**Phosphorus-doped crystals: substitution energy, distance to the site's neighbours and change in volume per atom**

We now look at 10 phosphorus-doped crystals. Their substitution energy, distance to the site's neighbours and change in volume per atom, as given below, come from PET-OMat-S calculations carried out in UPET.

| crystal | crystal structure | defect | substitution energy (eV) | mean distance to neighbours (Å) | change in volume (%) |
|---|---|---|---|---|---|
| Si9GeC4 | Cm | P-doped, cell of 28 atoms | -0.14 | 1.870 | -0.362 |
| Si3Ge | Pmma | P-doped, cell of 32 atoms | 0.11 | 2.368 | -0.572 |
| Si2Ge | P3m1 | P-doped, cell of 24 atoms | 0.18 | 2.382 | -0.681 |
| Se | P3_121 | P-doped, cell of 27 atoms | 0.52 | 2.350 | 0.427 |
| ZrHfGe2S2 | P4mm | P-doped, cell of 24 atoms | 0.79 | 2.691 | 0.166 |
| SiC | P6_3mc | P-doped, cell of 48 atoms | 0.80 | 1.841 | -0.544 |
| RuB2 | Pmmn | P-doped, cell of 24 atoms | 1.22 | 2.055 | 3.816 |
| TiNbS4 | Cmmm | P-doped, cell of 24 atoms | 1.24 | 2.455 | 0.452 |
| Si5GeC4 | Cm | P-doped, cell of 30 atoms | 1.49 | 1.854 | -0.357 |
| Zn5TeS4 | R3m | P-doped, cell of 30 atoms | 1.62 | 2.303 | 0.497 |

For this set of crystals, the substitution energy and the distance to the site's neighbours vary without any clear link between them. P-doped ZrHfGe2S2 has the largest distance to the site's neighbours of the table, 2.691 Å. At the other end is P-doped SiC, with 1.841 Å.

We treat the defects as neutral, and we take the pure elements as the reservoir for atoms that are added or removed.